### Table of Poisson's ratio, estimated Vickers hardness and minimum direct gap for crystals that contain aluminium

The table covers 12 crystals that contain aluminium. Their Poisson's ratio, estimated Vickers hardness and minimum direct gap were not measured but calculated, using PBEsol as implemented in Quantum ESPRESSO 7.5.

```
crystal	structure	Poisson's ratio	estimated Vickers hardness (GPa)	minimum direct gap (eV)
Al4SbP3	P-43m	0.274	6.1	0.46
Al2GaSb2P	Imm2	0.264	5.1	0.51
Al3BAs2P2	P3m1	0.269	7.2	0.59
Al3SbAsP	Cm	0.272	5.6	0.78
AlIn2AsP2	I-4m2	0.292	5.0	0.84
Al3InSb4	P-43m	0.278	4.0	0.92
AlGeP	P3m1	0.254	7.1	1.01
AlGa2As2P	I-4m2	0.254	6.7	1.26
Al4AsP3	I-42m	0.272	6.7	1.40
Al7As6P	R3m	0.269	6.1	1.90
Al3AsP2	P3m1	0.273	6.6	2.33
AlB3N4	P-4m2	0.191	37.7	3.32
```

- AlIn2AsP2 came out with the highest Poisson's ratio (0.292), while AlB3N4 had the lowest (0.191).
- A higher estimated Vickers hardness tended to go with a lower Poisson's ratio in this table.
- Al3AsP2 and Al2GaSb2P did not fit this. The estimated Vickers hardness of Al3AsP2 was higher (6.6 GPa against 5.1 GPa), but its Poisson's ratio, 0.273, was higher than the 0.264 of Al2GaSb2P.
- Another exception was found for Al3BAs2P2, which had a higher estimated Vickers hardness than AlGa2As2P (7.2 GPa and 6.7 GPa) but a Poisson's ratio that was higher (0.269 and 0.254).